For 11 crystals that contain zinc, the table reports the minimum direct gaps as calculated with PW91 in FLEUR MaX-R8.1. A separate method, PBEsol, supplies the relaxed crystal structures used here. The formula gives the mean atomic mass directly. It is not an outcome of the calculations.

```
crystal	structure	mean atomic mass (u)	minimum direct gap (eV)
MgZn3O4	Cm	36	1.39
ZnCdSe2	R3m	84	0.70
ZnSnO3	R-3	46	1.58
ZnHgS2	P3m1	83	0.46
ZnF2	rutile	34	3.63
KZnAs	P6_3/mmc	60	0.44
Mg3ZnO4	P4/mmm	25	3.62
Mg2Zn3O5	Imm2	32	1.50
MgZnO2	Pmc2_1	30	2.17
Mg2ZnCdSe4	Pm	68	1.42
Li2Zn3Te4	P-43m	80	1.43
```

- Of all entries, ZnF2 has the largest minimum direct gap (3.63 eV) and KZnAs the smallest minimum direct gap (0.44 eV).
- A larger minimum direct gap generally goes along with a lower mean atomic mass in this table, although the trend is not strict.
- One exception involves ZnCdSe2 and KZnAs. The minimum direct gap of ZnCdSe2 (0.70 eV) exceeds that of KZnAs (0.44 eV), while its mean atomic mass (84 u) is higher than that of KZnAs (60 u).
- The tendency fails for ZnF2 and MgZnO2 too. Here ZnF2 has the larger minimum direct gap, 3.63 eV against 2.17 eV, but its mean atomic mass (34 u) is higher than that of MgZnO2 (30 u).